**Calculated volume per atom and minimum optical phonon frequency for crystals that contain oxygen**

Listed here are 15 crystals that contain oxygen with their volume per atom and minimum optical phonon frequency, as calculated with MACE-MPA-0 in MACE 0.3.16. The column of mean atomic mass needs no calculation, since the formula fixes it.

```json
[
  {"crystal": "LaTiAl2O6", "structure": "P4/nbm", "mean atomic mass (u)": 33.7, "volume per atom (Å³)": 10.383, "min. optical phonon at Γ (cm⁻¹)": -291.90},
  {"crystal": "TiNbO4", "structure": "P2_1", "mean atomic mass (u)": 34.1, "volume per atom (Å³)": 10.692, "min. optical phonon at Γ (cm⁻¹)": 97.60},
  {"crystal": "LuNbO4", "structure": "P-4m2", "mean atomic mass (u)": 55.3, "volume per atom (Å³)": 11.285, "min. optical phonon at Γ (cm⁻¹)": -157.70},
  {"crystal": "Hf2GeSnO8", "structure": "Cmm2", "mean atomic mass (u)": 56.4, "volume per atom (Å³)": 11.889, "min. optical phonon at Γ (cm⁻¹)": 104.57},
  {"crystal": "MgGe2TeO6", "structure": "Fm-3m", "mean atomic mass (u)": 39.3, "volume per atom (Å³)": 12.150, "min. optical phonon at Γ (cm⁻¹)": -262.51},
  {"crystal": "RuSnPb2O6", "structure": "I4/m", "mean atomic mass (u)": 73.0, "volume per atom (Å³)": 13.344, "min. optical phonon at Γ (cm⁻¹)": -101.66},
  {"crystal": "Zr4SO7", "structure": "Pmm2", "mean atomic mass (u)": 42.4, "volume per atom (Å³)": 13.412, "min. optical phonon at Γ (cm⁻¹)": -115.62},
  {"crystal": "Zn3CdO4", "structure": "P3m1", "mean atomic mass (u)": 46.6, "volume per atom (Å³)": 13.461, "min. optical phonon at Γ (cm⁻¹)": 47.26},
  {"crystal": "Ca2TaSnO6", "structure": "P4/mmm", "mean atomic mass (u)": 47.6, "volume per atom (Å³)": 13.493, "min. optical phonon at Γ (cm⁻¹)": -146.13},
  {"crystal": "CdCo2O3", "structure": "I-4m2", "mean atomic mass (u)": 46.4, "volume per atom (Å³)": 13.671, "min. optical phonon at Γ (cm⁻¹)": 70.20},
  {"crystal": "LaScO3", "structure": "P-3m1", "mean atomic mass (u)": 46.4, "volume per atom (Å³)": 13.950, "min. optical phonon at Γ (cm⁻¹)": 59.00},
  {"crystal": "YNbMn2O6", "structure": "Cc", "mean atomic mass (u)": 38.8, "volume per atom (Å³)": 14.214, "min. optical phonon at Γ (cm⁻¹)": 79.03},
  {"crystal": "WSnO5", "structure": "Pmm2", "mean atomic mass (u)": 54.6, "volume per atom (Å³)": 14.575, "min. optical phonon at Γ (cm⁻¹)": -96.14},
  {"crystal": "Si3CO8", "structure": "P3m1", "mean atomic mass (u)": 18.7, "volume per atom (Å³)": 15.326, "min. optical phonon at Γ (cm⁻¹)": -200.67},
  {"crystal": "Ba2LaCu2BiO7", "structure": "Pmm2", "mean atomic mass (u)": 66.3, "volume per atom (Å³)": 15.678, "min. optical phonon at Γ (cm⁻¹)": 40.86}
]
```

In this table the mean atomic mass and the minimum optical phonon frequency show no clear relation. I list imaginary phonon frequencies in the table as negative numbers. Any such entry shows that the structure, as given, is not stable.